## Computed mean nearest-neighbour distance and density of crystals that contain silicon

For 13 crystals that contain silicon, the mean nearest-neighbour distance and density given here come from PET-MAD-S 1.6+D3(BJ) calculations run in UPET 0.3.1. The formula alone fixes the mean atomic mass, so this column is not a computed result.

| crystal | mean nearest-neighbour distance (Å) | mean atomic mass (u) | density (g/cm³) |
|---|---|---|---|
| HfPtSi (half-Heusler) | 2.6159 | 133.9 | 12.1 |
| ZrSiS (P4/nmm) | 2.5988 | 50.5 | 5.0 |
| Ti3Pt3SiGe2 (I-4m2) | 2.5419 | 100.2 | 9.8 |
| Ti3Pt3SiGe2 (C222_1) | 2.5320 | 100.2 | 9.8 |
| Si3As4 (P31c) | 2.3511 | 54.8 | 4.0 |
| SiP2 (Pbam) | 2.2471 | 30.0 | 2.5 |
| FeSi (P2_13) | 2.2464 | 42.0 | 6.6 |
| SiBr4 (P2_1/c) | 2.1946 | 69.5 | 3.5 |
| Cu2SiS3 (Cmc2_1) | 2.1652 | 41.9 | 4.1 |
| Si2PbC3 (Imm2) | 1.9349 | 49.9 | 6.6 |
| Si2GeN4 (Imma) | 1.8151 | 26.4 | 5.1 |
| Al2SiO5 (Cmcm) | 1.7706 | 20.3 | 3.7 |
| Si3GeO8 (C2/m) | 1.7685 | 23.7 | 4.9 |

As a rule, though not strictly, mean atomic masses and mean nearest-neighbour distances rise together in this table. Si2PbC3 and SiP2 go against this tendency: Si2PbC3 has the higher mean atomic mass (49.9 u against 30.0 u), yet its mean nearest-neighbour distance is smaller (1.9349 Å against 2.2471 Å). A close mean atomic mass, 50.5 u against 49.9 u, does not give ZrSiS and Si2PbC3 a close mean nearest-neighbour distance, which is 2.5988 Å against 1.9349 Å. HfPtSi has the largest mean nearest-neighbour distance in the table (2.6159 Å), and Si3GeO8 has the smallest mean nearest-neighbour distance (1.7685 Å).